Computed formation energy and net spin moment per atom of crystals of space group P4/mmm

This table covers 12 crystals of space group P4/mmm. The columns give formation energy and net spin moment per atom, calculated with LDA using SIESTA 5.4.2. No calculation was needed for the mean atomic mass. The formula gives it. Calculations of this kind do not show whether all of these crystals can be made. Some exist only on paper.

| crystal | mean atomic mass (u) | formation energy (eV/atom) | net moment per atom (μB) |
|---|---|---|---|
| Mn2InAu | 105.4 | 0.2420 | 0.0 |
| Mn2FeNi | 56.1 | 0.1647 | 1.7 |
| Fe3Co2Ni | 57.3 | 0.0556 | 2.0 |
| FeNi | 57.3 | −0.0443 | 1.5 |
| MnFe2Co | 56.4 | −0.0499 | 0.0 |
| Mn6NiIr | 72.6 | −0.0616 | 0.0 |
| Mn6GaSnC2 | 54.2 | −0.1009 | 0.7 |
| Al2CoAg | 55.2 | −0.3956 | 0.0 |
| Mn2GaNiN | 50.5 | −0.5080 | 0.6 |
| MnZnS2 | 46.1 | −0.5652 | 1.0 |
| TiCrCN | 31.5 | −0.9878 | 0.4 |
| Ba2NbFeO6 | 51.9 | −3.0158 | 0.4 |

The mean net spin moment per atom is 1.2 μB among the 5 crystals that contain nickel. It is 0.4 μB among the others. No clear pattern links the formation energy to the net spin moment per atom in this set.